### Results for crystals that contain tin: density and mean nearest-neighbour distance

We calculate density and mean nearest-neighbour distance for 12 crystals that contain tin with PBEsol, running VASP, and list the results below. The mean atomic mass follows from the formula of each crystal and is no output of the calculations.

```
crystal           density (g/cm³)  mean atomic mass (u)  mean nearest-neighbour distance (Å)
SrSnTe2 (P4/mmm)            5.649                 115.4                                 3.23
AgSn4 (P-6m2)               7.952                 116.5                                 3.14
GeSn3Te4 (Pm-3m)            6.537                 117.4                                 3.10
Hf6AlSn (Pm-3)             12.340                 152.1                                 2.80
Sn5C (P3m1)                 5.954                 100.9                                 2.52
Sn2O (CdI2 type)            7.451                  84.5                                 2.48
Si5Sn3 (P3m1)               4.116                  62.1                                 2.45
ZnCuAgSnS4 (I-4)            4.829                  60.5                                 2.33
Sn2C (I4_1/amd)             7.790                  83.1                                 2.30
Sn5C3 (Cm)                  6.532                  78.7                                 2.26
CdSn3O4 (P3m1)              6.086                  66.6                                 2.20
ZrSn3O8 (Cm)                5.551                  47.9                                 2.00
```

The table shows the mean atomic mass mostly following the mean nearest-neighbour distance: larger mean nearest-neighbour distance, higher mean atomic mass. SrSnTe2 and Hf6AlSn do not fit the tendency. With the larger mean nearest-neighbour distance (3.23 Å against 2.80 Å), SrSnTe2 still has the lower mean atomic mass (115.4 u against 152.1 u). SrSnTe2 has the largest mean nearest-neighbour distance in the table, at 3.23 Å, and ZrSn3O8 the smallest, at 2.00 Å.